This entry collects the density and volume per atom of 7 crystals that contain praseodymium. The values are results of PBE calculations performed with VASP 6.6.1. Unlike the other columns, the mean atomic mass requires no calculation, being fixed by the formula.

```
crystal  structure  mean atomic mass (u)  density (g/cm³)  volume per atom (Å³)
Pr4Hg        P-3m1                   153              7.3                 34.53
Cs3Pr        Fm-3m                   135              2.9                 77.19
KPrI4        P-6m2                   115              2.6                 73.88
PrMo2       P4/mmm                   111              8.3                 22.19
PrRh3H        P4mm                    90             10.3                 14.47
NaPr            P1                    82              3.8                 35.73
Pr3MgH2       R-3m                    75              3.5                 35.78
```

Of the crystals in the table, Cs3Pr has the largest volume per atom, at 77.19 Å³, and PrRh3H the smallest, at 14.47 Å³. As a rule, the density and the volume per atom move in opposite directions in this table, although individual crystals may depart from this. An exception is found in Cs3Pr and KPrI4. The density of Cs3Pr is higher (2.9 g/cm³ against 2.6 g/cm³), but its volume per atom, at 77.19 Å³, is larger than that of KPrI4, at 73.88 Å³. That Cs3Pr is denser than KPrI4 is explained by the mean atomic mass alone. The value for Cs3Pr is 135 u and that for KPrI4 is 115 u, which more than compensates for the larger volume per atom of Cs3Pr.